The table lists 17 crystals that contain mercury together with their formation energy, mean nearest-neighbour distance and density, as calculated with PBEsol in GPAW. The mean atomic mass is given by the formula of each crystal and is not an output of the calculations.

```
crystal              mean atomic mass (u)  formation energy (eV/atom)  mean nearest-neighbour distance (Å)  density (g/cm³)
La2Hg3Pt3 (Amm2)                      183                     -0.6421                                2.886             13.7
HgPbSe (P4/nmm)                       162                     -0.3277                                2.922              9.9
HgPbF3 (R3c)                           93                     -1.6266                                2.405              9.0
Hg2SnTe2Se (P-3m1)                    142                     -0.1820                                2.957              8.9
CdHgO2 (P3m1)                          86                     -0.6282                                2.211              8.5
HgGeSe (P2_1/m)                       117                     -0.1413                                2.677              8.3
Hg6Te5Se (Cm)                         160                     -0.1780                                2.754              7.9
Hg2PbTe2S (P3m1)                      149                     -0.1176                                2.774              7.3
NaHgAs (P4/nmm)                       100                     -0.2054                                2.878              7.0
Na2HgGeO4 (Pmm2)                       48                     -1.1919                                2.095              6.7
Cu2HgGeTe3S (Cm)                      102                     -0.1445                                2.424              6.6
BaSrHgAs2 (P3m1)                      115                     -0.8019                                2.986              6.4
Cs2HgBiF6 (Fm-3m)                      79                     -2.2183                                2.500              6.0
Mg2CdHgTe4 (Cm)                       109                     -0.5401                                2.790              5.4
Zn3HgS4 (Cm)                           66                     -0.6522                                2.346              5.3
Zn3Cd2HgS6 (P3m1)                      68                     -0.6325                                2.384              5.1
Na2Li4HgPb (P4/mmm)                    60                     -0.2431                                2.986              4.8
```

As a rough rule here, the higher the density, the higher the mean atomic mass. The trend does not hold for HgPbF3 compared with Hg2PbTe2S. With 9.0 g/cm³ against 7.3 g/cm³, HgPbF3 has the higher density, but its mean atomic mass of 93 u is lower than that of Hg2PbTe2S, which is 149 u.

Why is Hg2PbTe2S less dense than HgPbF3 when its atoms are heavier? They are spread out more, at 34.1 Å³ per atom compared with 17.1 Å³. Density is mean atomic mass over volume per atom, so the larger volume settles it. Likewise, CdHgO2 has a higher density than BaSrHgAs2 (8.5 g/cm³ and 6.4 g/cm³), while its mean atomic mass is lower, with 86 u for CdHgO2 and 115 u for BaSrHgAs2. BaSrHgAs2 ends up less dense than CdHgO2 despite its heavier atoms, because its volume per atom is 29.9 Å³ while that of CdHgO2 is 16.9 Å³. The extra room per atom is enough to account for it. At the top end of the density column is La2Hg3Pt3 (13.7 g/cm³), and at the bottom end is Na2Li4HgPb (4.8 g/cm³). Keep in mind that these results say nothing about whether every crystal here can actually be made. Some exist only on paper.